I ran LDA calculations in CP2K for 6 films with (001) faces, and the table gives their electron affinity and band gap.

```
crystal      crystal structure                   film  electron affinity (eV)  band gap (eV)
SiGe(001)                 Pmma       11.0 Å, H-capped                    3.48            1.1
Ge(001)                diamond        8.5 Å, H-capped                    3.19            1.4
ZrTiO4(001)               P2/c                  7.7 Å                    3.98            2.4
TiO2(001)                    –  9 Å, O at the surface                    4.27            2.5
CaMoO4(001)             I4_1/a                  8.3 Å                    4.39            3.3
AlN(001)             rock salt                 12.2 Å                    1.28            3.7
```

At the top of the band gap range is AlN(001) with 3.7 eV, and at the bottom is SiGe(001) with 1.1 eV. I see no clear connection between the electron affinity and the band gap of these crystals.